# Density, mean nearest-neighbour distance and band gap of crystals of space group R3m that contain selenium

The table lists density, mean nearest-neighbour distance and band gap for 7 crystals of space group R3m that contain selenium. All values were calculated with r2SCAN+rVV10 in the unnamed plane-wave code.

| crystal | density (g/cm³) | mean nearest-neighbour distance (Å) | band gap (eV) |
|---|---|---|---|
| Cd2Hg2SeS3 | 6.366 | 2.552 | 0.3 |
| Ga2TeSe2 | 5.989 | 2.620 | 0.0 |
| CuGeAsSe | 5.611 | 2.358 | 0.0 |
| Sb2TeSe2 | 6.070 | 2.908 | 0.5 |
| SnSb2Te2Se2 | 6.158 | 2.903 | 0.2 |
| SnPbTeSe2 | 6.957 | 2.851 | 0.0 |
| Pb2TeSe | 6.407 | 2.928 | 0.7 |

A larger band gap mostly goes with a larger mean nearest-neighbour distance in this table. An example that breaks the trend is Cd2Hg2SeS3, whose band gap of 0.3 eV is larger than the 0.0 eV of SnPbTeSe2, but whose mean nearest-neighbour distance of 2.552 Å is smaller than the 2.851 Å of SnPbTeSe2.